We calculated the band gap and mean nearest-neighbour distance of 16 crystals that contain hydrogen with MS2, using GPAW, and collect the results in the table below.

| crystal | structure | band gap (eV) | mean nearest-neighbour distance (Å) |
|---|---|---|---|
| Li3AlH6 | R-3 | 4.199 | 1.7759 |
| GaHF2 | P4/mmm | 1.593 | 1.8117 |
| TiH2 | fluorite | 0.000 | 1.9058 |
| MgH2 | rutile | 4.318 | 1.9231 |
| InHF2 | P4/mmm | 1.550 | 1.9757 |
| ScHF2 | P4/mmm | 3.809 | 1.9824 |
| LiH | rock salt | 3.515 | 1.9919 |
| MgH2 | fluorite | 0.000 | 2.0416 |
| SbHF2 | P4/mmm | 0.000 | 2.1141 |
| BaAlGeH | P3m1 | 0.909 | 2.1499 |
| NaLiH2 | P4/mmm | 4.217 | 2.2179 |
| Na3LiH4 | Pm-3m | 4.016 | 2.3083 |
| LaH2F | P6/mmm | 2.889 | 2.3637 |
| BaScGeH | P-6m2 | 0.000 | 2.5370 |
| KH | rock salt | 3.974 | 2.8143 |
| RbH | rock salt | 3.455 | 3.0053 |

A comparison of Na3LiH4 and KH reveals a clear difference in mean nearest-neighbour distance (2.3083 Å and 2.8143 Å) despite nearly equal values of the band gap (4.016 eV and 3.974 eV). We find no evident connection between the band gap and the mean nearest-neighbour distance for this set of crystals. For the 4 crystals that contain lithium, we obtain a mean band gap of 3.987 eV, while the rest average 1.875 eV.